### Computed values for crystals that contain ruthenium: volume per atom, formation energy and density

For 12 crystals that contain ruthenium, the volume per atom, formation energy and density were calculated with PBE using CP2K, and the results are collected in the following table. The column for mean atomic mass comes from the chemical formula alone and not from the calculations.

```json
[
  {"crystal": "Ru2P (antifluorite)", "volume per atom (Å³)": 14.291, "mean atomic mass (u)": 77.70, "formation energy (eV/atom)": -0.304, "density (g/cm³)": 9.029},
  {"crystal": "Al9AgIrRu (P4mm)", "volume per atom (Å³)": 15.235, "mean atomic mass (u)": 53.67, "formation energy (eV/atom)": -0.229, "density (g/cm³)": 5.849},
  {"crystal": "TaRuCN (R3m)", "volume per atom (Å³)": 10.888, "mean atomic mass (u)": 77.01, "formation energy (eV/atom)": -0.372, "density (g/cm³)": 11.745},
  {"crystal": "VRuSi2 (P4/mmm)", "volume per atom (Å³)": 12.861, "mean atomic mass (u)": 52.05, "formation energy (eV/atom)": -0.361, "density (g/cm³)": 6.720},
  {"crystal": "RuRe (CsCl type)", "volume per atom (Å³)": 14.686, "mean atomic mass (u)": 143.64, "formation energy (eV/atom)": 0.564, "density (g/cm³)": 16.242},
  {"crystal": "Ir3Ru2Si10 (I4/mmm)", "volume per atom (Å³)": 15.497, "mean atomic mass (u)": 70.64, "formation energy (eV/atom)": -0.329, "density (g/cm³)": 7.570},
  {"crystal": "AgRu3 (I4/mmm)", "volume per atom (Å³)": 14.720, "mean atomic mass (u)": 102.77, "formation energy (eV/atom)": 0.548, "density (g/cm³)": 11.593},
  {"crystal": "CoNiRuSi6 (I4mm)", "volume per atom (Å³)": 13.781, "mean atomic mass (u)": 43.02, "formation energy (eV/atom)": -0.321, "density (g/cm³)": 5.184},
  {"crystal": "Co3Ru3WMo (Pm)", "volume per atom (Å³)": 13.038, "mean atomic mass (u)": 94.97, "formation energy (eV/atom)": -0.033, "density (g/cm³)": 12.096},
  {"crystal": "RuW (Fd-3m)", "volume per atom (Å³)": 15.077, "mean atomic mass (u)": 142.45, "formation energy (eV/atom)": 0.140, "density (g/cm³)": 15.690},
  {"crystal": "LiZn2Ru (Heusler)", "volume per atom (Å³)": 13.761, "mean atomic mass (u)": 59.69, "formation energy (eV/atom)": -0.106, "density (g/cm³)": 7.203},
  {"crystal": "CoPdRu2Si8 (R3m)", "volume per atom (Å³)": 14.834, "mean atomic mass (u)": 49.35, "formation energy (eV/atom)": -0.254, "density (g/cm³)": 5.524}
]
```

The highest density in the table belongs to RuRe (16.242 g/cm³), while CoNiRuSi6 has the lowest (5.184 g/cm³). Crystals with a higher mean atomic mass tend to have a higher density as well, although the relation is not strict. A case that does not fit is that of Ru2P and TaRuCN. The mean atomic mass is 77.70 u for Ru2P and 77.01 u for TaRuCN, and the density is 9.029 g/cm³ and 11.745 g/cm³, so the crystal with the higher mean atomic mass here has the lower density. Ru2P has heavier atoms than TaRuCN, yet it is less dense. The reason is the volume per atom, which is 14.291 Å³ for Ru2P against 10.888 Å³ for TaRuCN. If the table is divided into the 4 crystals that contain silicon and the others, the mean density of the two groups is 6.250 g/cm³ and 11.181 g/cm³ respectively.

Densities from PBE are usually slightly too low, because the volumes it gives are slightly larger than measured.